**Computed maximum zone-centre phonon frequency without LO shift, Debye temperature, elastic constant C11 and minimum optical phonon frequency of selected crystals that contain oxygen**

The maximum zone-centre phonon frequency without LO shift, Debye temperature, elastic constant C11 and minimum optical phonon frequency shown for the following 11 crystals that contain oxygen were obtained by calculation, with SevenNet-0 as the method and SevenNet 0.13.0 as the code.

```
crystal             max. phonon at Γ, no LO shift (cm⁻¹)  elastic Debye temperature (K)  C11 (GPa)  min. optical phonon at Γ (cm⁻¹)
MgZrAl2O6 (P4/mmm)                                 872.0                         750.69      387.1                          -233.06
Zr4HfC2O3 (R-3m)                                   481.3                         334.96      305.2                            34.82
TiSnPb2O6 (Fm-3m)                                  765.8                         392.58      275.6                          -136.77
TiTaO4 (I-4m2)                                     507.5                         339.58      260.8                            82.79
Ca2IrSnO6 (P4/mmm)                                 782.7                         408.67      236.4                          -246.83
YSc2AlO6 (P-6m2)                                   820.0                         522.06      219.2                          -157.26
GaInSn2O6 (R3)                                     602.7                         373.30      219.1                            78.24
ScAlCu2O4 (P312)                                   716.7                         494.83      197.9                            43.66
LaYGa2O6 (P-3m1)                                   697.3                         420.79      191.8                            88.68
ZrHfGe2O6 (R3m)                                    738.6                         346.39      186.5                            71.49
ScAlIn2O4 (P-3m1)                                  568.6                         350.93      168.0                            22.15
```

On the whole, the Debye temperature and the maximum zone-centre phonon frequency without LO shift rise together: a higher Debye temperature mostly goes with a higher maximum zone-centre phonon frequency without LO shift. One exception is GaInSn2O6. Its Debye temperature of 373.30 K is higher than the 346.39 K of ZrHfGe2O6, but its maximum zone-centre phonon frequency without LO shift, 602.7 cm⁻¹, is lower than that of ZrHfGe2O6, 738.6 cm⁻¹. ScAlCu2O4 and TiSnPb2O6 also run against the tendency: ScAlCu2O4 has the higher Debye temperature (494.83 K against 392.58 K), yet its maximum zone-centre phonon frequency without LO shift is lower (716.7 cm⁻¹ against 765.8 cm⁻¹). At 872.0 cm⁻¹, the maximum zone-centre phonon frequency without LO shift of MgZrAl2O6 is the highest in the set. At the other end is Zr4HfC2O3, with 481.3 cm⁻¹. The phonon frequencies below follow the usual convention, in which an imaginary frequency is written as a negative number. Any such value means the structure is not stable in this form. Whether every crystal here can be made is beyond what these calculations show. Some of them exist only on paper.